You'll find 11 point defects in crystals that contain silicon listed below together with their density of states near the Fermi level and distance to the site's neighbours, each calculated with PBE using the unnamed code.

| crystal | crystal structure | defect | DOS within 0.4 eV of the Fermi level (states/eV per atom) | mean distance to neighbours (Å) |
|---|---|---|---|---|
| TaSiC2 | P3m1 | As-doped, cell of 48 atoms | 0.172 | 2.25 |
| NiSi2 | fluorite | Cu-doped, cell of 24 atoms | 0.307 | 2.41 |
| Ni4SiGe3 | Pm | 8.33% Al | 0.316 | 2.45 |
| LaRu3Si2 | P6/mmm | 8.33% Ga | 0.813 | 2.56 |
| CrCo2Si | Heusler | Sn-doped, cell of 32 atoms | 0.636 | 2.57 |
| TiVSi4 | Amm2 | Mn-doped, cell of 36 atoms | 0.470 | 2.58 |
| SrAl2GaSi | P-3m1 | Au-doped, cell of 40 atoms | 0.335 | 2.60 |
| Si5Ge3Sn6 | Cm | 16.7% Sb | 0.249 | 2.82 |
| TiSi | Cmmm | Hf-doped, cell of 32 atoms | 0.626 | 2.83 |
| ScZnSi | P-6m2 | 25% Ti | 0.433 | 2.87 |
| TaSi2 | Fddd | 12.5% Zr | 0.305 | 2.91 |

TaSi2 with 12.5% Zr has the largest distance to the site's neighbours in the table, at 2.91 Å, and As-doped TaSiC2 the smallest, at 2.25 Å. There is no obvious link between the density of states near the Fermi level and the distance to the site's neighbours here. Compare Cu-doped NiSi2 and TaSi2 with 12.5% Zr: nearly equal in density of states near the Fermi level (0.307 states/eV per atom, 0.305 states/eV per atom), yet clearly apart in distance to the site's neighbours (2.41 Å, 2.91 Å).